Lattice parameter b, formation energy and lattice parameter a across crystals of space group Amm2 that contain arsenic

This entry collects the lattice parameter b, formation energy and lattice parameter a of 10 crystals of space group Amm2 that contain arsenic. All values come from PBE calculations run in SIESTA.

\begin{tabular}{lrrr}
\hline
crystal & b (Å) & formation energy (eV/atom) & a (Å) \\
\hline
Al4AsPN2 & 7.114 & -0.739 & 3.50 \\
Al4As3P & 8.061 & -0.530 & 4.03 \\
Ga4AsP3 & 7.922 & -0.397 & 3.96 \\
Al4SbAs3 & 8.324 & -0.394 & 4.16 \\
In4AsP3 & 8.554 & -0.240 & 4.28 \\
Al4As3N & 7.707 & -0.480 & 3.83 \\
Al4SbAsP2 & 8.156 & -0.438 & 4.08 \\
Ga3InSb2As2 & 8.689 & -0.203 & 4.33 \\
Al4AsN3 & 6.818 & -0.931 & 3.28 \\
Al4AsP3 & 7.890 & -0.604 & 3.94 \\
\hline
\end{tabular}

Sorted by lattice parameter a, the crystals line up in the same order as when sorted by lattice parameter b, and this holds for every one of them.